Table of bulk modulus and Debye temperature for crystals of space group P3m1

Table lists 9 crystals of space group P3m1 with bulk modulus and Debye temperature, calculated with SevenNet-l3i5 in SevenNet. The mean atomic mass needs no calculation and is given from the formula. Whether every crystal listed here can be synthesized is not settled by calculations of this kind, and some are known only on paper.

| crystal | bulk modulus (GPa) | mean atomic mass (u) | elastic Debye temperature (K) |
|---|---|---|---|
| CsRbGeF6 | 13.0 | 45.0 | 171.1 |
| AlGa4InAs6 | 55.2 | 72.5 | 270.9 |
| YGaN2 | 124.3 | 46.7 | 336.8 |
| ScTaInC | 126.0 | 88.2 | 340.5 |
| TaMoN | 271.9 | 97.0 | 340.7 |
| ZrHfWN3 | 300.8 | 82.6 | 363.9 |
| AlGa4InP6 | 68.7 | 50.5 | 366.3 |
| WMoN2 | 349.9 | 77.0 | 412.3 |
| AlGa4InN6 | 162.9 | 42.1 | 551.4 |

Where the Debye temperature is higher, the bulk modulus is mostly higher too. Counterexample: Debye temperature of AlGa4InP6 is higher than that of ScTaInC (366.3 K, 340.5 K), yet the bulk modulus of AlGa4InP6 is lower (68.7 GPa, 126.0 GPa). Debye temperature along the group: AlGa4InN6 551.4 K, AlGa4InP6 366.3 K, AlGa4InAs6 270.9 K. Falling at every step.